Below are the maximum atomic spin moment and gap between filled and empty levels of 11 point defects in crystals that contain nitrogen. All values were calculated with PBE0@PBE using GPAW. Before these calculations, we relaxed all structures with PBEsol.

```
crystal    crystal structure                                                                    defect  max. spin moment of an atom (μB)  gap between filled and empty levels (eV)
Li4NF                 I4_1/a                                                 C-doped, cell of 48 atoms                             0.199                                      2.07
MgSiN2                 I-42d                                              Mg vacancy, cell of 31 atoms                             0.164                                      1.79
Mg2NCl                  R-3m                                              Mg vacancy, cell of 27 atoms                             0.155                                      1.30
GaAlN2                  P3m1                                         Al interstitial, cell of 37 atoms                             0.158                                      1.73
BN                         –                                        N vacancy, sheet, cell of 31 atoms                             0.042                                      1.74
Si5GeN8                  I-4                                                 O-doped, cell of 28 atoms                             0.228                                      1.95
Ge3N4                  I-43d                                          N interstitial, cell of 29 atoms                             0.171                                      2.10
Sr2CN2Cl2               C2/m                                                                   12.5% S                             0.130                                      2.80
AlB5N6                    R3                                                 C-doped, cell of 48 atoms                             0.191                                      2.12
GaN              zinc blende                                              Ga vacancy, cell of 31 atoms                             0.226                                      1.46
AlBN2                   P3m1  H interstitial, −1% biaxial strain in the (0001) plane, cell of 37 atoms                             0.125                                      2.41
```

The gap between filled and empty levels is largest for Sr2CN2Cl2 with 12.5% S and smallest for the Mg vacancy in Mg2NCl, with values of 2.80 eV and 1.30 eV. Knowing the gap between filled and empty levels of a crystal in this table tells us little about its maximum atomic spin moment. The gap between filled and empty levels barely separates the Al interstitial in GaAlN2 from the N vacancy in BN, at 1.73 eV and 1.74 eV, while the maximum atomic spin moment does, at 0.158 μB and 0.042 μB.